This table contains 6 crystals of space group P-3m1 and their density, band gap, Poisson's ratio and formation energy, each calculated with r2SCAN+rVV10 in VASP.

```
crystal   density (g/cm³)  band gap (eV)  Poisson's ratio  formation energy (eV/atom)
Pb3Te2Se              8.2            0.9            0.254                      -0.550
Cd3Te2Se              7.1            0.0            0.305                      -0.456
Sn3Te2Se              6.4            0.0            0.238                      -0.328
HfSnS4                5.2            1.4            0.228                      -1.233
NiH2O2                4.1            2.5            0.246                      -1.147
SiH                   1.5            2.2            0.186                       0.046
```

Cd3Te2Se shows the highest Poisson's ratio, 0.305, while SiH shows the lowest Poisson's ratio, 0.186. Where the Poisson's ratio is higher, the density is usually higher as well.

The tendency does not hold for Cd3Te2Se and Pb3Te2Se. The Poisson's ratio of Cd3Te2Se is higher, 0.305 against 0.254, but its density, 7.1 g/cm³, is lower than that of Pb3Te2Se, 8.2 g/cm³. The 3 crystals that contain selenium have a mean Poisson's ratio of 0.266, the others one of 0.220.